## Band gap and mean nearest-neighbour distance of sheets that contain bromine

The values in the following table are the band gap and mean nearest-neighbour distance of 6 sheets that contain bromine. I obtained them from PBE+D3 calculations carried out in VASP.

```
crystal,form,band gap (eV),mean nearest-neighbour distance (Å)
Cu2Te4BrCl,single layer,0.85,2.46
CuTe2Br,single layer,0.87,2.51
As2I3Br2Cl,single layer,2.38,2.68
CdBr2,2 layers,3.03,2.81
Bi2I3Br2Cl,single layer,2.69,2.91
Sb2I3Br2Cl,single layer,2.34,2.85
```

The largest band gap in the table belongs to CdBr2 (3.03 eV), the smallest to Cu2Te4BrCl (0.85 eV). I see a general tendency for the mean nearest-neighbour distance to be larger in crystals whose band gap is larger. The mean nearest-neighbour distance of As2I3Br2Cl is smaller than that of Sb2I3Br2Cl (2.68 Å against 2.85 Å), even though As2I3Br2Cl has the larger band gap (2.38 eV against 2.34 eV). Averaged over the 3 crystals that contain iodine, the band gap comes to 2.47 eV, against 1.58 eV for the rest.